# Mean nearest-neighbour distance and band gap across a set of crystals of space group R3m

Using VASP 6.6.1 at the SCAN level, we computed the mean nearest-neighbour distance and band gap of 10 crystals of space group R3m. The table collects these results.

```
crystal    mean nearest-neighbour distance (Å)  band gap (eV)
InAlSb2                                 2.7072            0.6
Ge9Sn                                   2.4759            0.0
AlGa3SbP3                               2.3905            0.0
V2NiPtSi2                               2.3507            0.0
GaInSbN                                 2.1857            0.0
BaTiO3                                  2.0690            2.7
ScGaO3                                  2.0204            2.6
K2IBrO6                                 1.9757            3.3
InAlN2                                  1.9462            1.2
AlInO3                                  1.9318            2.9
```

In most cases, the crystal with the larger band gap has the smaller mean nearest-neighbour distance. The tendency does not hold for InAlSb2 and V2NiPtSi2. The band gap of InAlSb2 is larger, 0.6 eV against 0.0 eV, but its mean nearest-neighbour distance, 2.7072 Å, is larger than that of V2NiPtSi2, 2.3507 Å. Averaged over the 4 crystals that contain oxygen, the band gap is 2.9 eV. For the remaining crystals the average is 0.3 eV.